# Crystals that contain iron: maximum atomic spin moments

This record gives calculated maximum atomic spin moments for 11 crystals that contain iron. The calculations were run in VASP with rSCAN. All calculations used structures previously relaxed at the PBEsol level. Unlike the other columns, the mean atomic mass came directly from the composition.

```
crystal,structure,mean atomic mass (u),max. spin moment of an atom (μB)
FeTe,NiAs type,91.72,2.2
Fe3Pt,Cu3Au type,90.65,2.9
Fe2Ni2Pt,I4mm,84.83,3.0
Fe3Ni2Pt,Pmma,80.00,3.1
FePd2Ir,Heusler,115.23,3.4
TaMnFe4,P6_3mc,76.54,3.4
KFeF3,P4/mmm,30.39,3.7
BiFeO3,R3c,62.56,3.9
Fe2CoNi3O8,R-3m,33.91,4.0
NaFeO2,R-3m,27.71,4.1
TaFePb2O6,Pmma,74.72,4.1
```

Crystals with a higher mean atomic mass generally had a smaller maximum atomic spin moment. Against the tendency, TaFePb2O6 shows a higher mean atomic mass than KFeF3 (74.72 u vs. 30.39 u), while its maximum atomic spin moment is larger (4.1 μB vs. 3.7 μB). A mean maximum atomic spin moment of 4.0 μB was found for the 4 crystals that contain oxygen, compared with 3.1 μB for the remainder.